### Electronic permittivity, formation energy and volume per atom for crystals that contain fluorine

Below are electronic permittivity, formation energy and volume per atom for 16 crystals that contain fluorine. The values were computed with PBEsol, using Quantum ESPRESSO 7.5. Mean atomic mass: from the formula, not from the calculations.

```
crystal                    electronic relative permittivity  formation energy (eV/atom)  mean atomic mass (u)  volume per atom (Å³)
LiNbF6 (R-3)                                           2.12                      -3.210                    27                 15.05
NaZnF3 (cubic perovskite)                              2.26                      -2.433                    29                 12.74
CsRbNa2Be2F8 (P3)                                      1.88                      -3.019                    31                 17.14
Na4IF3 (Pm-3m)                                         2.28                      -2.037                    34                 19.91
Li2PtF6 (P4_2/mnm)                                     2.68                      -2.185                    36                 10.97
SrZnF4 (P4/mmm)                                        2.59                      -2.978                    38                 13.00
KIF4 (I4/mcm)                                          2.37                      -2.034                    40                 19.08
CsBrF6 (R-3)                                           2.40                      -1.609                    41                 18.27
SrF2 (fluorite)                                        2.28                      -3.966                    42                 15.90
Sr2ClF3 (Pn-3m)                                        2.49                      -3.421                    45                 19.42
CsKF2 (P4/mmm)                                         2.24                      -2.651                    53                 23.05
CsTiTlF6 (P3m1)                                        2.73                      -3.024                    55                 18.00
Cd2HgF6 (P-3m1)                                        3.21                      -1.909                    60                 13.45
TiTl2F6 (P-3m1)                                        3.31                      -2.747                    63                 15.93
Ba2Cl3F (Pn-3m)                                        2.88                      -2.838                    67                 29.30
Cs2ClF (P4/mbm)                                        2.70                      -2.296                    80                 30.73
```

Of the crystals listed, TiTl2F6 has the highest electronic permittivity and CsRbNa2Be2F8 the lowest. As a tendency, mean atomic mass is higher in crystals whose electronic permittivity is higher. One exception: Li2PtF6, with electronic permittivity 2.68, has a mean atomic mass of 36 u, while CsKF2, with electronic permittivity 2.24, has 53 u. So Li2PtF6 has the higher electronic permittivity but its mean atomic mass is lower.